For 16 single layers we calculated the ionisation energy and minimum direct gap with r2SCAN, using GPAW. The results are collected in the table below. The structures used here were first relaxed with PBEsol. The tabulated values were then calculated on those fixed structures.

```
crystal	ionisation energy (eV)	minimum direct gap (eV)
ZrMo2O8	9.196	3.77
GaClO	8.422	1.79
LuCl3	8.597	5.89
GeBi2Te4	5.311	1.36
InSe	5.664	2.46
NaScI4	6.369	1.89
ZnCdCl4	8.168	4.90
WSe2	5.283	1.82
PtTe2	4.940	1.27
ZnGeCl6	8.037	3.06
NaInI4	6.550	2.02
NaAlI4	6.138	2.38
LiBiCl4	7.671	3.56
PbSe	4.515	1.53
NaGaI4	6.256	1.42
HfSnS4	6.868	1.44
```

The table shows a positive tendency between minimum direct gap and ionisation energy. A larger minimum direct gap mostly comes with a higher ionisation energy. When InSe and GaClO are compared, the tendency is reversed: InSe has the larger minimum direct gap, 2.46 eV against 1.79 eV, yet its ionisation energy is lower, 5.664 eV against 8.422 eV. WSe2 and NaGaI4 are a further exception. The minimum direct gap is larger for WSe2 (1.82 eV) than for NaGaI4 (1.42 eV), but the ionisation energy does not follow, since 5.283 eV for WSe2 is lower than 6.256 eV for NaGaI4. The largest minimum direct gap in the table belongs to LuCl3, and the smallest minimum direct gap belongs to PtTe2. Splitting the table by whether the crystals contain chlorine gives a mean minimum direct gap of 3.84 eV for those 5 crystals and 1.94 eV for the rest. GaClO and WSe2 are close in minimum direct gap, at 1.79 eV and 1.82 eV, while their ionisation energy differs noticeably: 8.422 eV for GaClO, 5.283 eV for WSe2.